Unnamed-code calculations with PBE give the change in volume per atom, substitution energy and distance to the site's neighbours of the 20 point defects in crystals that contain germanium listed here.

```
crystal       crystal structure                      defect  change in volume (%)  substitution energy (eV)  mean distance to neighbours (Å)
Si2GeC                   P6_3mc  As-doped, cell of 32 atoms                   5.8                     -0.54                           2.4449
SiGe6C                     P3m1  Sn-doped, cell of 32 atoms                   1.9                      0.71                           2.5402
ZrSi2Ge2SnN8                 Pm  Sb-doped, cell of 42 atoms                   1.8                      2.71                           2.0962
Ge2BiSb3Te8                  P1  Li-doped, cell of 28 atoms                   0.9                     -1.21                           3.0229
Ge3Sn                       R3m  As-doped, cell of 28 atoms                   0.9                      0.06                           2.6521
SiGe6                      R-3m  As-doped, cell of 42 atoms                   0.8                      0.38                           2.5154
Si4Ge5Sn                  I-4m2  Al-doped, cell of 30 atoms                   0.7                      0.08                           2.4861
SnGeSiC                     R3m   N-doped, cell of 28 atoms                   0.5                     -0.44                           1.8306
Si2GeSnC2                  P3m1   B-doped, cell of 36 atoms                   0.5                     -0.32                           1.9568
Si2GeSn                     R3m  Al-doped, cell of 28 atoms                   0.5                      0.45                           2.5785
HfGeO4                   I4_1/a  Sc-doped, cell of 24 atoms                   0.3                      2.61                           2.2413
Ge2SiN4                      Pm  Al-doped, cell of 42 atoms                   0.1                     -1.32                           1.8599
CoNiRuGe6                  P3m1  As-doped, cell of 36 atoms                   0.1                     -0.05                           2.7833
Pd2SiGe                  Pmc2_1  Zn-doped, cell of 32 atoms                   0.0                     -0.22                           2.7105
Ru2SiGe                    P2_1  Mn-doped, cell of 32 atoms                  -0.5                      0.51                           2.7302
Nb3Ge                     Pm-3n  Mo-doped, cell of 32 atoms                  -0.6                     -0.01                           2.9783
Ni4Si3Ge                     R3  Fe-doped, cell of 32 atoms                  -0.8                     -0.44                           2.6047
Zr4Co7Ge6                 Im-3m  Ta-doped, cell of 34 atoms                  -0.8                      1.39                           2.7682
SiGe4Sn3                  P-43m  Al-doped, cell of 32 atoms                  -1.4                      0.01                           2.5163
Ge                      diamond   B-doped, cell of 54 atoms                  -2.4                      1.04                           2.1782
```

Extremes of distance to the site's neighbours: Li-doped Ge2BiSb3Te8 at 3.0229 Å and N-doped SnGeSiC at 1.8306 Å. No clear trend links the distance to the site's neighbours to the change in volume per atom for these crystals. Sn-doped SiGe6C and Al-doped SiGe4Sn3 have nearly the same distance to the site's neighbours (2.5402 Å and 2.5163 Å) but clearly different changes in volume per atom (1.9 % and -1.4 %).

The defects are neutral, and their energies refer to atoms exchanged with the pure elements.